Calculations with PBEsol in FLEUR MaX-R8.1 supplied the surface energy and density of states near the Fermi level shown here for 10 films that contain silicon.

```
crystal        crystal structure    film  surface energy (J/m²)  DOS within 0.2 eV of the Fermi level (states/eV per atom)
ZrSi2(001)                  Cmcm  11.0 Å                   1.71                                                       0.29
ZnRu2Si(110)              P4/mmm   6.2 Å                   2.19                                                       1.04
ZrSi(010)                   Cmcm   9.9 Å                   2.25                                                       0.91
Fe2Si(001)                I4/mmm   4.4 Å                   3.17                                                       1.09
PdSi(100)                   Pnma  11.1 Å                   1.82                                                       0.36
Ti2SiGe(100)                C2/m   8.7 Å                   1.26                                                       0.75
NiSi(100)                   Pmmn  10.4 Å                   1.78                                                       0.36
VSi2(0001)                P6_422  12.6 Å                   2.42                                                       0.82
LuOs2Si2(100)             I4/mmm   8.2 Å                   2.68                                                       0.84
HfSi(001)                   Pnma   7.8 Å                   2.59                                                       0.78
```

Among all entries, Fe2Si(001) shows the highest density of states near the Fermi level (1.09 states/eV per atom) and ZrSi2(001) the lowest (0.29 states/eV per atom). As a rule, though not always, the entries with a higher surface energy also show a higher density of states near the Fermi level. For HfSi(001) (surface energy 2.59 J/m², density of states near the Fermi level 0.78 states/eV per atom) and ZnRu2Si(110) (surface energy 2.19 J/m², density of states near the Fermi level 1.04 states/eV per atom), the tendency fails: the higher surface energy belongs to HfSi(001), yet its density of states near the Fermi level is lower.